**Volume per atom, density and formation energy across crystals of space group P2/m**

For this table we took 13 crystals of space group P2/m and ran r2SCAN calculations in the unnamed plane-wave code to get their volume per atom, density and formation energy. The mean atomic mass in the table was not a calculated result. It followed directly from the formula.

```
crystal       volume per atom (Å³)  density (g/cm³)  mean atomic mass (u)  formation energy (eV/atom)
Ta2Pd5Ir5                    14.86            17.27                 154.6                       −0.27
CuAuPd                       14.81            13.71                 122.3                       −0.07
TaW3O8                       11.18            10.65                  71.7                       −2.19
In2Ag9Bi                     19.07            10.22                 117.5                        0.01
In4Cu7Au                     15.22            10.01                  91.8                        0.02
HfTiW2O8                     11.46             8.72                  60.2                       −2.67
CaCuAuSn2                    22.87             7.81                 107.6                       −0.42
CoNiIrRuSi8                  13.81             6.37                  53.0                       −0.41
Zr2HfTiO8                    12.16             6.11                  44.7                       −3.59
Sc4Ga3InN8                   11.02             5.80                  38.5                       −1.08
Sc4AlGa2InN8                 10.82             5.49                  35.8                       −1.20
Co2NiRuSi8                   13.17             5.28                  41.9                       −0.37
Ti4Si3Ge                     14.83             4.88                  43.5                       −0.51
```

Looking down the volume per atom column, CaCuAuSn2 came out on top with 22.87 Å³, while Sc4AlGa2InN8 was at the other end with 10.82 Å³. When we lined up volume per atom against formation energy, the crystals with a larger volume per atom mostly had a higher formation energy too, though not in every case. CaCuAuSn2 and CuAuPd were among the cases that broke the trend. With 22.87 Å³, CaCuAuSn2 had a volume per atom that was larger than the 14.81 Å³ of CuAuPd, and still its formation energy of −0.42 eV/atom was lower than the −0.07 eV/atom of CuAuPd.